### Crystals of space group R3m: computed density and volume per atom

We calculated the density and volume per atom of 13 crystals of space group R3m. The method was PBEsol, and the program was GPAW 26.7.0. The results are in the table.

| crystal | density (g/cm³) | volume per atom (Å³) |
|---|---|---|
| AgAuBr2 | 6.693 | 28.8 |
| Sc2SeC | 3.658 | 20.5 |
| InAuAsCl | 6.292 | 27.9 |
| TaNbW5Mo | 16.681 | 16.0 |
| K2Li2AsBr | 2.106 | 32.5 |
| CsYBr2Cl2 | 3.795 | 33.0 |
| Ta2Co9W | 12.980 | 11.5 |
| LaCe2Ir9 | 16.829 | 17.7 |
| ScAgTe2 | 6.055 | 28.0 |
| K2TeI3Cl3 | 3.456 | 37.0 |
| Li4Au2SnPb | 8.912 | 17.4 |
| La2CeIr9 | 16.627 | 17.9 |
| CrCdTe2 | 5.591 | 31.2 |

The largest volume per atom belonged to K2TeI3Cl3. It came to 37.0 Å³. The smallest belonged to Ta2Co9W, at 11.5 Å³. Volume per atom and density tended to move in opposite directions. A larger volume per atom usually came with a lower density. Compare AgAuBr2 with Sc2SeC. The volume per atom of AgAuBr2 was 28.8 Å³, that of Sc2SeC was 20.5 Å³. The density came to 6.693 g/cm³ and 3.658 g/cm³. So the density of AgAuBr2 was higher, against the tendency. Why was AgAuBr2 denser than Sc2SeC despite its larger volume per atom? Its atoms were heavier on average, 116 u against 45 u. Density is mean atomic mass divided by volume per atom, so the mass settled it. By volume per atom, LaCe2Ir9 and Li4Au2SnPb were almost twins, with 17.7 Å³ and 17.4 Å³. By density they were not, with 16.829 g/cm³ and 8.912 g/cm³. Among the crystals that contain chlorine, 3 in all, the volume per atom averaged 32.6 Å³. The remaining crystals averaged 22.1 Å³.